Below are volume per atom and density of 10 crystals of space group P6_3/mmc that contain iron. We calculated them with UPET at the PET-OMat-S level.

| crystal | volume per atom (Å³) | density (g/cm³) |
|---|---|---|
| Fe | 10.4 | 8.9 |
| Fe3Re | 11.5 | 12.8 |
| GaFe3 | 12.2 | 8.1 |
| Fe2Ge | 12.2 | 8.3 |
| Nb2FeCo3 | 12.8 | 9.1 |
| NbFe2 | 13.1 | 8.7 |
| Fe3Sn | 13.9 | 8.6 |
| ScFe2 | 14.1 | 6.2 |
| Sc2GaFe3 | 14.8 | 6.1 |
| FeGe | 17.7 | 6.0 |

The density and the volume per atom tend to move in opposite directions. NbFe2 breaks the pattern when set beside GaFe3. Its density is higher (8.7 g/cm³ against 8.1 g/cm³). Its volume per atom, however, is larger (13.1 Å³ against 12.2 Å³). Why is NbFe2 denser than GaFe3 when it has more volume per atom? Its atoms are heavier on average. The mean atomic mass is 68.20 u for NbFe2 and 59.31 u for GaFe3. Since density is mass over volume per atom, that is the full explanation. FeGe has the largest volume per atom here (17.7 Å³). Fe has the smallest (10.4 Å³).